The table below holds shear modulus and lattice parameter a for 7 crystals with the rock-salt structure that contain phosphorus. All values were calculated with PET-MAD-S 1.6 using UPET.

```json
[
  {"crystal": "LaP", "shear modulus (GPa)": 48, "a (Å)": 6.0260},
  {"crystal": "YP", "shear modulus (GPa)": 60, "a (Å)": 5.6888},
  {"crystal": "SnP", "shear modulus (GPa)": 41, "a (Å)": 5.5500},
  {"crystal": "InP", "shear modulus (GPa)": 50, "a (Å)": 5.4917},
  {"crystal": "GaP", "shear modulus (GPa)": 55, "a (Å)": 5.1111},
  {"crystal": "AlP", "shear modulus (GPa)": 65, "a (Å)": 5.0572},
  {"crystal": "TiP", "shear modulus (GPa)": 75, "a (Å)": 4.9902}
]
```

TiP has the highest shear modulus in the table, 75 GPa. SnP has the lowest, 41 GPa. Where the shear modulus is higher, the lattice parameter a is mostly smaller. Exception: YP has the higher shear modulus (60 GPa vs 50 GPa for InP), but its lattice parameter a is larger (5.6888 Å vs 5.4917 Å). Group series AlP 65 GPa, GaP 55 GPa, InP 50 GPa: shear modulus goes down at each step.